Poisson's ratio and longitudinal speed of sound for a set of crystals that contain niobium

Listed below are the Poisson's ratio and longitudinal speed of sound of 10 crystals that contain niobium. None of the values is taken from experiment: each was calculated with PBEsol, with VASP used for the runs.

```
crystal	Poisson's ratio	longitudinal speed of sound (km/s)
Nb6SiPb (Pm-3)	0.32	5.49
NbC (rock salt)	0.23	8.75
Nb2C (CdI2 type)	0.38	6.28
TaNbC2 (P-4m2)	0.35	6.05
TaNbBi2 (Imm2)	0.33	3.85
Nb3W5 (R32)	0.36	4.95
NbSi (Cmcm)	0.28	7.10
LiTaNbAgO6 (R3)	0.30	5.28
Ba2NbFeO6 (P4/mmm)	0.24	6.32
Li2TaNbO6 (Pmm2)	0.29	6.76
```

A tendency can be seen in the table: where the Poisson's ratio is higher, the longitudinal speed of sound is usually lower. An exception to this is found in Nb2C and TaNbBi2. The Poisson's ratio of Nb2C is higher (0.38 against 0.33), yet its longitudinal speed of sound is higher, at 6.28 km/s compared with 3.85 km/s. If the crystals that contain oxygen are taken separately, 3 in number, their mean Poisson's ratio is found to be 0.28, compared with 0.32 for the remainder. At one end of the range lies Nb2C, whose Poisson's ratio of 0.38 is the highest in the table. At the other end lies NbC, with 0.23.